This page gathers maximum zone-centre phonon frequency without LO shift and transverse speed of sound for 15 crystals that contain silver. None of these numbers are measured. They come from PBEsol calculations run in the unnamed plane-wave code.

\begin{tabular}{lrrr}
\hline
crystal & structure & max. phonon at Γ, no LO shift (cm⁻¹) & transverse speed of sound (km/s) \\
\hline
AgPN2 & I-42d & 1060.1 & 3.6 \\
Ag2SiO3 & Pmmn & 1048.5 & 2.2 \\
SrAgO2 & P4/mmm & 564.2 & 2.8 \\
TiCoAg2 & P4mm & 277.3 & 2.1 \\
ZnGaAgSe3 & Cm & 262.2 & 2.0 \\
NiCu2Ag & P4/mmm & 247.8 & 2.4 \\
AgPtMo6 & Pm-3 & 244.0 & 2.7 \\
TiCuAg & P3m1 & 242.7 & 1.9 \\
AgPtMo2 & Pmm2 & 236.4 & 2.7 \\
AgRu3 & I4/mmm & 230.5 & 3.3 \\
La2Ag17 & R-3m & 221.7 & 1.7 \\
InCdAgSe3 & Cm & 216.6 & 1.6 \\
In3NiAg & P3m1 & 205.7 & 2.0 \\
ZnAgPt2 & Pmmm & 202.5 & 1.8 \\
In2CuAg & Pmm2 & 174.9 & 1.3 \\
\hline
\end{tabular}

If you compare pairs of crystals, the one with the higher maximum zone-centre phonon frequency without LO shift mostly also has the higher transverse speed of sound. Compare TiCoAg2 with AgRu3: TiCoAg2 has a higher maximum zone-centre phonon frequency without LO shift (277.3 cm⁻¹ versus 230.5 cm⁻¹), and still its transverse speed of sound of 2.1 km/s is lower than the 3.3 km/s of AgRu3. The highest maximum zone-centre phonon frequency without LO shift in the table belongs to AgPN2 (1060.1 cm⁻¹). The lowest maximum zone-centre phonon frequency without LO shift belongs to In2CuAg (174.9 cm⁻¹). AgPN2 and Ag2SiO3 almost match in maximum zone-centre phonon frequency without LO shift, at 1060.1 cm⁻¹ and 1048.5 cm⁻¹, but differ clearly in transverse speed of sound, at 3.6 km/s and 2.2 km/s.